**Cohesive energies for a set of crystals that contain carbon**

The cohesive energies of 8 crystals that contain carbon were computed with VASP, using RPA@HF, and are shown in the following table. The calculations used structures that had first been relaxed with r2SCAN. Unlike the other columns, the mean atomic mass is taken from the formula, not from the calculations.

| crystal | structure | mean atomic mass (u) | cohesive energy (eV/atom) |
|---|---|---|---|
| MgBeC4 | Cmmm | 13.56 | 5.077 |
| MgCN2 | R-3m | 16.08 | 4.995 |
| MgC2 | C2/m | 16.11 | 4.933 |
| LiCSN | R3m | 16.25 | 4.280 |
| CaMgC4 | Cmmm | 18.74 | 5.206 |
| CaC2 | C2/m | 21.37 | 5.493 |
| SrC2 | C2/m | 37.21 | 5.444 |
| BaC2 | C2/m | 53.78 | 5.462 |

The highest cohesive energy in the table belongs to CaC2, at 5.493 eV/atom. The lowest belongs to LiCSN, at 4.280 eV/atom. On the whole, a higher cohesive energy goes together with a higher mean atomic mass in this table. The tendency does not hold for MgBeC4 and LiCSN. With 5.077 eV/atom against 4.280 eV/atom, MgBeC4 has the higher cohesive energy, but with 13.56 u against 16.25 u, its mean atomic mass is lower.